On the shear modulus, elastic constant C33 and elastic constant C12 of crystals of three elements

Calculated values of the shear modulus, elastic constant C33 and elastic constant C12 are given below for 11 crystals of three elements. They were obtained with PET-MAD-S 1.6, using UPET 0.3.1.

```
crystal           shear modulus (GPa)  C33 (GPa)  C12 (GPa)
TaVN2 (P-6m2)                     243        771      131.6
ZrGeO4 (I4_1/a)                    96        318      172.9
NbCu2Ir (P4/mmm)                   46        200      224.8
Ag3Pd3Sn2 (R3m)                    21        186       94.8
ZrTaSi2 (R-3m)                     55        178       78.9
Y3Si2F (P-4m2)                     15         94       55.4
CaCd2As2 (P-3m1)                   30         89       34.7
Mg2SeS (P3m1)                      19         86       42.4
Li5AgCl6 (P-3m1)                   20         70       21.5
SiSn2Pb5 (P3m1)                    14         65       28.5
Cs4PCl (P-6m2)                      6         19       20.2
```

- Among the crystals listed, TaVN2 has the highest shear modulus, at 243 GPa, whereas the lowest shear modulus, 6 GPa, belongs to Cs4PCl.
- In general, a higher shear modulus is accompanied by a higher elastic constant C33, although the relation is not strict.
- An exception is provided by Li5AgCl6 and Y3Si2F. The shear modulus is higher for Li5AgCl6, at 20 GPa compared with 15 GPa, yet the elastic constant C33 of Li5AgCl6 is lower, at 70 GPa compared with 94 GPa.